This table reports calculated band gap and formation energy for 7 crystals of space group Pbca. The calculations were made with r2SCAN in VASP 6.6.1.

| crystal | band gap (eV) | formation energy (eV/atom) |
|---|---|---|
| NbO2 | 0.0 | −2.77 |
| VO2 | 0.0 | −2.66 |
| SnO2 | 2.0 | −1.84 |
| GeO2 | 2.8 | −1.80 |
| ZrO2 | 4.3 | −3.74 |
| ZnSb | 0.3 | −0.06 |
| CdSb | 0.4 | −0.10 |

In this table, the formation energy and the band gap show no clear relation to each other. Among these crystals, the formation energy reaches its maximum of −0.06 eV/atom for ZnSb and its minimum of −3.74 eV/atom for ZrO2.